Calculations with rev-vdW-DF2 in CP2K have now been completed for 11 crystals of space group I4mm, and the table presents the resulting mean nearest-neighbour distance and density. The mean atomic mass is given by the composition and is therefore independent of the calculations reported here.

```
crystal      mean nearest-neighbour distance (Å)  mean atomic mass (u)  density (g/cm³)
SrPtGe3                                    2.695                100.12              7.7
Hg2IF                                      2.419                136.77              7.5
TiTaCu2Ag                                  2.707                 92.76             10.2
ZrTi3NbN5                                  2.122                 39.78              6.3
TaVO5                                      1.806                 44.56              4.3
LaGa3Rh                                    2.625                 90.20              7.4
LaIrGe3                                    2.615                109.80              8.8
AlCoAg                                     2.507                 64.59              7.7
HfSnPb2O6                                  2.163                 80.76              9.4
TaVSe5                                     2.360                 89.54              4.0
Sc2Hf2CuAg3                                2.868                104.26              9.1
```

A higher mean atomic mass is, for the most part, accompanied by a larger mean nearest-neighbour distance. Hg2IF and TiTaCu2Ag form an exception: the higher mean atomic mass belongs to Hg2IF (136.77 u, compared with 92.76 u), whereas its mean nearest-neighbour distance (2.419 Å) is smaller than that of TiTaCu2Ag (2.707 Å). The values of mean nearest-neighbour distance are bounded by those of Sc2Hf2CuAg3 and TaVO5, at 2.868 Å and 1.806 Å respectively.